Progress table: distance to the site's neighbours and change in volume per atom of point defects in crystals that contain scandium

Below are the distance to the site's neighbours and change in volume per atom for 12 point defects in crystals that contain scandium. I obtained every value from PBE calculations run in VASP 6.6.1.

| crystal | crystal structure | defect | mean distance to neighbours (Å) | change in volume (%) |
|---|---|---|---|---|
| ScN | rock salt | 6.25% C | 2.28 | 0.7 |
| YSc2N3 | P-3m1 | 5.56% C | 2.32 | 0.6 |
| Sc3GaN4 | R-3m | Ge-doped, cell of 32 atoms | 2.12 | -0.5 |
| LuY2ScO6 | R3 | Ca-doped, cell of 40 atoms | 2.39 | 0.2 |
| Sc3In | P6_3/mmc | 25% Pb | 3.22 | 0.5 |
| YScInN3 | P-3m1 | 16.7% C | 2.43 | 1.6 |
| ScPt3 | Cu3Au type | Y-doped, cell of 32 atoms | 2.89 | 1.1 |
| Sc4Al2GaN7 | I4mm | 14.3% C | 2.23 | 1.9 |
| ScFeBi2O6 | R3 | Cd-doped, cell of 40 atoms | 2.31 | 1.7 |
| ScAl5N6 | R32 | 8.33% C | 2.07 | 1.4 |
| YSc3Al2N6 | P3m1 | 16.7% C | 2.33 | 1.9 |
| ScHfCN | R3m | 14.3% O | 2.35 | 0.0 |

I see no clear relation between change in volume per atom and distance to the site's neighbours in this table. The 8 crystals that contain nitrogen have a mean distance to the site's neighbours of 2.27 Å, while the others average 2.70 Å. Of the crystals in the table, Sc3In with 25% Pb has the largest distance to the site's neighbours (3.22 Å) and ScAl5N6 with 8.33% C the smallest distance to the site's neighbours (2.07 Å).